# Computed mean nearest-neighbour distance and work function of sheets that contain tellurium

Listed below are 7 sheets that contain tellurium together with their mean nearest-neighbour distance and work function. The values come from r2SCAN+D3(BJ) calculations performed in GPAW 26.7.0.

| crystal | form | mean nearest-neighbour distance (Å) | work function (eV) |
|---|---|---|---|
| WMoTe4 | 2 layers | 2.7329 | 4.67 |
| CuTe | 2 layers | 2.5829 | 4.68 |
| As2TeC2 | 2 layers | 2.0618 | 4.74 |
| HfTe2 | single layer | 2.8831 | 4.77 |
| ZrSiTe | single layer | 2.7752 | 4.85 |
| Ti2PTe2 | turned 180°, Te over Te | 2.5910 | 5.02 |
| Ge2P2Te | single layer | 2.4186 | 5.06 |

The work functions and mean nearest-neighbour distances listed here do not follow each other in any evident way. Of all entries, Ge2P2Te shows the largest work function (5.06 eV). At the other end stands WMoTe4, with 4.67 eV.